Table lists 8 crystals that contain oxygen with mean nearest-neighbour distance, density and band gap, calculated with rev-vdW-DF2 in VASP 6.6.1.

\begin{tabular}{lrrr}
\hline
crystal & mean nearest-neighbour distance (Å) & density (g/cm³) & band gap (eV) \\
\hline
CoRhSb2O6 (P4mm) & 2.004 & 7.1 & 0.00 \\
Cr2TeCl2O (Pmm2) & 2.241 & 3.9 & 0.00 \\
Sb3S3O2 (I4/mmm) & 2.354 & 5.4 & 0.00 \\
Mg2CdCuO4 (P4mm) & 2.051 & 5.4 & 0.00 \\
HfPbSO2 (P4/mmm) & 2.328 & 8.6 & 1.45 \\
SnPbO2 (Pbcm) & 2.179 & 7.8 & 1.52 \\
ZrTi2Pb3O9 (P4mm) & 2.058 & 7.9 & 1.68 \\
PbZrO3 (Amm2) & 2.109 & 7.9 & 2.64 \\
\hline
\end{tabular}

Averaged over the 4 crystals that contain lead, the band gap is 1.82 eV. Over the rest it is 0.00 eV. Where the band gap is larger, the density is mostly higher too. ZrTi2Pb3O9 vs HfPbSO2: the band gap of ZrTi2Pb3O9 is larger (1.68 eV vs 1.45 eV), its density lower (7.9 g/cm³ vs 8.6 g/cm³). Contrary to the trend.

Whether every crystal listed here can be synthesized is not settled by calculations of this kind, and some are known only on paper.